Band gap and volume per atom across a set of crystals of three elements

For 10 crystals of three elements, the table gives band gap and volume per atom as calculated with PBE+D3(BJ) in the unnamed code.

| crystal | structure | band gap (eV) | volume per atom (Å³) |
|---|---|---|---|
| PtSeS | C2 | 0.00 | 18.7 |
| Ta2Se3S | P3m1 | 0.00 | 20.3 |
| BiPTe2 | P3m1 | 0.00 | 27.9 |
| Ru2Br3Cl3 | Pm | 0.00 | 24.5 |
| MgSn2O3 | Cmme | 0.00 | 17.5 |
| Ta2Te3Se | P3m1 | 0.00 | 24.2 |
| Bi4I3Br | Cm | 0.54 | 38.5 |
| NbI2O | C2 | 0.75 | 26.7 |
| ScNbS4 | I-4 | 1.63 | 25.8 |
| NaHO | P4/nmm | 3.46 | 10.4 |

Bi4I3Br shows the largest volume per atom here (38.5 Å³), NaHO the smallest (10.4 Å³). The band gap does not follow the volume per atom in any clear way across these crystals. The 3 crystals that contain oxygen have a mean volume per atom of 18.2 Å³, the others one of 25.7 Å³.